### Formation energy and band gap across crystals that contain strontium

For 8 crystals that contain strontium, the formation energy and band gap given below were calculated at the optB88-vdW level using VASP 6.6.1.

```
crystal    structure  formation energy (eV/atom)  band gap (eV)
Sr2N            R-3m                     -0.7493           0.00
Sr3GaO         Pm-3m                     -1.4184           0.00
SrZnO2          Cmcm                     -2.3847           2.10
SrCd2S3         Cmmm                     -1.0061           0.00
Sr2AuAs      Heusler                     -1.1020           0.52
Sr2GaSbO6     P4/mmm                     -2.4702           0.26
SrCuAgGe2      I-4m2                     -0.3598           0.00
SrCuPdGe2      I-4m2                     -0.5508           0.00
```

In terms of formation energy, SrCuAgGe2 (-0.3598 eV/atom) and Sr2GaSbO6 (-2.4702 eV/atom) mark the two ends of the range. The table shows formation energy and band gap moving in opposite directions: where the formation energy is higher, the band gap is mostly smaller. SrZnO2 and Sr2GaSbO6 run against this tendency. The formation energy of SrZnO2 is higher (-2.3847 eV/atom against -2.4702 eV/atom), yet its band gap is larger (2.10 eV against 0.26 eV). A mean formation energy of -2.0911 eV/atom is found for the 3 entries that contain oxygen, as against -0.7536 eV/atom for the others.

It should be borne in mind that such calculations do not show whether every crystal listed can be synthesised. Some are known only as computed structures.